**Minimum optical phonon frequency and mean nearest-neighbour distance of crystals that contain yttrium**

The following table collects calculated minimum optical phonon frequency and mean nearest-neighbour distance for 9 crystals that contain yttrium. We obtain them with PET-MAD-S 1.6 in UPET. We take the mean atomic mass from the chemical formula. No calculation is needed for it.

| crystal | structure | mean atomic mass (u) | min. optical phonon at Γ (cm⁻¹) | mean nearest-neighbour distance (Å) |
|---|---|---|---|---|
| YZrHf2 | Pmm2 | 134.3 | 75 | 3.2111 |
| KYPt2As2 | Pmm2 | 111.3 | 43 | 2.6717 |
| YGaAs2 | P-4m2 | 77.1 | 43 | 2.5811 |
| YHfC2 | R-3m | 72.9 | 141 | 2.3865 |
| YSc2P3 | P4/mmm | 45.3 | 68 | 2.6826 |
| Y2Ga5N7 | R-3m | 44.6 | -72 | 2.1889 |
| Y3ScAl2N6 | Pmmm | 37.5 | -321 | 2.2784 |
| Y2Sc3AlN6 | C2/m | 35.3 | -126 | 2.2163 |
| YH2Cl | P6/mmm | 31.6 | -103 | 2.3251 |

As a rule, the mean atomic mass is higher where the minimum optical phonon frequency is higher. Compare YHfC2 with KYPt2As2: the minimum optical phonon frequency is 141 cm⁻¹ for YHfC2 and 43 cm⁻¹ for KYPt2As2, while the mean atomic mass is 72.9 u and 111.3 u. So the crystal with the higher minimum optical phonon frequency here has the lower mean atomic mass. Crystals that contain nitrogen, 3 in this table, reach a mean minimum optical phonon frequency of -173 cm⁻¹, while the others average 44 cm⁻¹. The minimum optical phonon frequency ranges from -321 cm⁻¹ for Y3ScAl2N6 to 141 cm⁻¹ for YHfC2. A negative value among the phonon frequencies signals an imaginary frequency. It follows that this form of the structure is not stable.